### Minimum direct gap, ionisation energy and electron affinity in a set of films with (11-20) faces

For 11 films with (11-20) faces we calculated the minimum direct gap, ionisation energy and electron affinity with PBE+D3(BJ), using GPAW 26.7.0, and the results are collected in the following table. All structures used here had first been relaxed with PBEsol.

| crystal | crystal structure | film | minimum direct gap (eV) | ionisation energy (eV) | electron affinity (eV) |
|---|---|---|---|---|---|
| InAgSe2(11-20) | P3m1 | 8.6 Å | 0.847 | 5.486 | 4.64 |
| GaInN2(11-20) | P3m1 | 5.0 Å | 0.651 | 5.277 | 4.63 |
| GaIn2AsN2(11-20) | P3m1 | 7.2 Å | 0.395 | 4.636 | 4.34 |
| InAuTe2(11-20) | P3m1 | 9.1 Å | 0.922 | 5.049 | 4.16 |
| BaPbH6(11-20) | R-3m | 7.2 Å | 0.777 | 4.779 | 4.14 |
| ZnCdSeS(11-20) | R3m | 12.0 Å | 1.533 | 5.651 | 4.12 |
| Cd2AsCl(11-20) | R3m | 6.6 Å | 1.320 | 5.307 | 3.99 |
| AlGa2P2N(11-20) | P3m1 | 3.6 Å | 2.350 | 5.788 | 3.54 |
| SnC(11-20) | wurtzite | 5.3 Å, H-capped | 3.399 | 4.939 | 1.81 |
| SrCaO2(11-20) | P-6m2 | 8.5 Å | 0.956 | 2.345 | 1.39 |
| RbKCl2(11-20) | R-3m | 11.3 Å | 4.320 | 5.698 | 1.38 |

Crystals with a larger minimum direct gap mostly have a smaller electron affinity. InAgSe2(11-20) and GaIn2AsN2(11-20) go against this. Although InAgSe2(11-20) has the larger minimum direct gap of the two, 0.847 eV against 0.395 eV, its electron affinity is larger, 4.64 eV against 4.34 eV. ZnCdSeS(11-20) and SrCaO2(11-20) are another exception: ZnCdSeS(11-20) has the larger minimum direct gap (1.533 eV against 0.956 eV), yet its electron affinity is larger, at 4.12 eV compared with 1.39 eV.